# Films with (110) faces compared by work function and density of states near the Fermi level

Below are work function and density of states near the Fermi level of 8 films with (110) faces, calculated with WC using GPAW 26.7.0. All structures had been relaxed with r2SCAN before these runs.

\begin{tabular}{lrrrr}
\hline
crystal & crystal structure & film & work function (eV) & DOS within 0.2 eV of the Fermi level (states/eV per atom) \\
\hline
ScAl2GaP4(110) & P4/mmm & 10.3 Å & 4.7 & 0.3 \\
LiPd2Ge(110) & Heusler & 8.5 Å & 4.3 & 0.4 \\
CaHg(110) & CsCl type & 15.8 Å & 3.2 & 0.7 \\
Ag5Au4(110) & I4/mmm & 12.2 Å & 4.8 & 0.3 \\
MnRhSb(110) & half-Heusler & 10.6 Å & 4.4 & 0.6 \\
Ti2AlCu(110) & Pmmm & 9.2 Å & 4.3 & 1.1 \\
Li2GaAu(110) & F-43m & 8.7 Å & 3.9 & 0.3 \\
MoAs2(110) & C2/m & 6.1 Å & 4.8 & 0.7 \\
\hline
\end{tabular}

In this set, the density of states near the Fermi level shows no clear trend with the work function.